This table collects calculated lattice parameter a and density of states at the Fermi level for 6 crystals of space group Fm-3m that contain oxygen, obtained with PBEsol in Quantum ESPRESSO. The mean atomic mass is given by the composition and needs no calculation.

| crystal | a (Å) | DOS at the Fermi level (states/eV per atom) | mean atomic mass (u) |
|---|---|---|---|
| HfTaPb2O6 | 8.1593 | 0.5 | 86.98 |
| TaSnPb2O6 | 8.1545 | 0.3 | 81.01 |
| ZrTaPb2O6 | 8.1875 | 0.4 | 78.26 |
| TiTaPb2O6 | 7.9670 | 0.3 | 73.92 |
| Sr2TiTaO6 | 7.9190 | 0.2 | 50.01 |
| Ca2TiTaO6 | 7.8340 | 0.2 | 40.50 |

Replacing one element by the next in its group increases the density of states at the Fermi level each time: TiTaPb2O6 0.3 states/eV per atom, ZrTaPb2O6 0.4 states/eV per atom, HfTaPb2O6 0.5 states/eV per atom. Most crystals with a higher density of states at the Fermi level also show a larger lattice parameter a. HfTaPb2O6 has a higher density of states at the Fermi level than ZrTaPb2O6, 0.5 states/eV per atom against 0.4 states/eV per atom. Its lattice parameter a is nevertheless smaller, 8.1593 Å against 8.1875 Å. Crystals that contain titanium, 3 in number, have a mean density of states at the Fermi level of 0.2 states/eV per atom, while the rest average 0.4 states/eV per atom.